The table lists the ionisation energy and band gap of 8 films that contain magnesium, calculated with revTPSS in VASP. Before these calculations, the crystal structures were relaxed with PBE.

```
crystal           crystal structure                     film  ionisation energy (eV)  band gap (eV)
MgF2(001)                    rutile                    4.6 Å                   7.595          5.944
MgCO3(110)                     Pnma                    9.4 Å                   6.598          4.130
Mg2SeS(11-20)                  P3m1                   10.4 Å                   6.384          3.307
Mg4CdS5(11-20)                  R3m                    8.1 Å                   6.267          2.879
MgZnO2(100)                    Pmmn                    7.6 Å                   4.790          0.557
MgO(001)                      Pm-3n                    9.4 Å                   4.294          0.863
CaMg2Bi2(11-20)                   –  10 Å, Bi at the surface                   4.126          0.770
CaMg2BiAs(11-20)                  –  10 Å, As at the surface                   3.884          0.816
```

Where the band gap is larger, the ionisation energy tends to be higher as well. CaMg2BiAs(11-20) breaks this tendency: its band gap is larger than that of MgZnO2(100) (0.816 eV against 0.557 eV), yet its ionisation energy is lower (3.884 eV against 4.790 eV). MgF2(001) has the largest band gap in the table, 5.944 eV. MgZnO2(100) has the smallest band gap, 0.557 eV.